Here are the density, elastic constant C33 and Fermi velocity for 8 crystals of space group P4/nmm. All values were calculated with PBEsol, using VASP.

\begin{tabular}{lrrr}
\hline
crystal & density (g/cm³) & C33 (GPa) & mean Fermi velocity (×10⁵ m/s) \\
\hline
AlCu & 5.654 & 236.5 & 9.565 \\
InBi & 9.179 & 44.9 & 6.673 \\
NiPd & 10.916 & 250.6 & 2.673 \\
HfAg & 12.685 & 172.5 & 4.785 \\
TaMo & 14.034 & 375.3 & 7.151 \\
TaNi & 14.141 & 342.9 & 4.327 \\
TaPd & 14.811 & 312.1 & 4.489 \\
TaPt & 19.000 & 372.9 & 5.162 \\
\hline
\end{tabular}

Of all the crystals here, TaMo has the highest elastic constant C33 (375.3 GPa), while InBi has the lowest (44.9 GPa). As a rule, a higher density goes with a higher elastic constant C33 in this table, with some exceptions. TaPd and TaMo go against this. The density of TaPd is higher (14.811 g/cm³ against 14.034 g/cm³), but its elastic constant C33 is lower than that of TaMo (312.1 GPa against 375.3 GPa). No uniform trend of the elastic constant C33 accompanies the steps down the group in TaNi 342.9 GPa, TaPd 312.1 GPa, TaPt 372.9 GPa.